Each row of the table is one of 12 films that contain aluminium. The columns give the surface energy and mean nearest-neighbour distance from MACE-MPA-0 calculations. MACE 0.3.16 was used for all of them.

```
crystal	crystal structure	film	surface energy (J/m²)	mean nearest-neighbour distance (Å)
Al5Ga(100)	C2/m	12.1 Å	1.019	2.84
Ti3Al2Mo(10-10)	P-3m1	7.7 Å	1.972	2.67
AlGa3Sb4(010)	Cm	4.3 Å	0.398	2.64
ScVAl2(110)	Pmmm	9.1 Å	1.181	2.62
Al3Rh(11-20)	P-6m2	4.4 Å	1.353	2.51
Al4Ni(10-11)	R-3m	9.8 Å	1.056	2.51
Al3GaInAs5(11-20)	R3m	4.1 Å	0.525	2.46
Al4GaAs5(11-20)	R3m	6.1 Å	0.639	2.44
Al2SbP(11-20)	R3m	8.2 Å	0.511	2.42
AlP(110)	zinc blende	3.8 Å	0.752	2.31
AlGaIn4N6(010)	Cm	15.3 Å	1.432	2.01
Al2Ga2PN3(11-20)	P3m1	5.0 Å	1.158	1.93
```

The range of the mean nearest-neighbour distance runs from 1.93 Å for Al2Ga2PN3(11-20) to 2.84 Å for Al5Ga(100). In this table, knowing the mean nearest-neighbour distance of a crystal tells us little about its surface energy. AlGa3Sb4(010) and ScVAl2(110) have nearly the same mean nearest-neighbour distance: 2.64 Å and 2.62 Å. Their surface energy differs clearly: 0.398 J/m² against 1.181 J/m².